The table lists the maximum gap near the Fermi level, defect formation energy and outward shift of the neighbours of 12 indium vacancies, calculated with r2SCAN in VASP.

| crystal | crystal structure | defect | max. gap near the Fermi level (eV) | defect formation energy (eV) | mean outward shift of neighbours (Å) |
|---|---|---|---|---|---|
| MgIn2O4 | spinel | In vacancy, cell of 27 atoms | 1.8 | 8.9 | 0.206 |
| KInTe2 | I4/mcm | In vacancy, cell of 31 atoms | 1.5 | 4.1 | 0.288 |
| Ga2InAsP2 | Cm | In vacancy, cell of 35 atoms | 1.3 | 4.4 | -0.171 |
| Al2InSb3 | Imm2 | In vacancy, cell of 29 atoms | 1.0 | 3.0 | -0.338 |
| AlInAs2 | Cm | In vacancy (site 2 of 3), cell of 23 atoms | 1.0 | 3.8 | -0.248 |
| ScInN2 | Pmc2_1 | In vacancy, cell of 31 atoms | 1.0 | 6.7 | 0.182 |
| In5AsP4 | Cm | In vacancy (site 4 of 5), cell of 29 atoms | 0.9 | 4.9 | -0.160 |
| Sc3InN4 | I4/mmm | In vacancy, cell of 31 atoms | 0.8 | 5.1 | 0.077 |
| Hf2InPt2Sb | I-42d | In vacancy, cell of 23 atoms | 0.6 | 3.9 | -0.014 |
| GaInN2 | P3m1 | In vacancy, cell of 35 atoms | 0.4 | 6.1 | 0.065 |
| AlIn2N3 | P3m1 | In vacancy (site 2 of 4), cell of 35 atoms | 0.2 | 6.3 | 0.147 |
| AlIn5N6 | P3m1 | In vacancy (site 2 of 5), cell of 35 atoms | 0.2 | 6.5 | 0.200 |

On the whole, the outward shift of the neighbours tends to be larger where the defect formation energy is higher. Compare the In vacancy in GaInN2 and the In vacancy in KInTe2: the defect formation energy is higher for the In vacancy in GaInN2 (6.1 eV as opposed to 4.1 eV), yet the outward shift of the neighbours of the In vacancy in GaInN2 is smaller, at 0.065 Å against 0.288 Å. Another exception is the In vacancy in Ga2InAsP2, whose defect formation energy of 4.4 eV is higher than the 3.9 eV of the In vacancy in Hf2InPt2Sb, while its outward shift of the neighbours of -0.171 Å is nonetheless smaller than that of the In vacancy in Hf2InPt2Sb, which is -0.014 Å. The defect formation energy ranges from 3.0 eV for the In vacancy in Al2InSb3 to 8.9 eV for the In vacancy in MgIn2O4.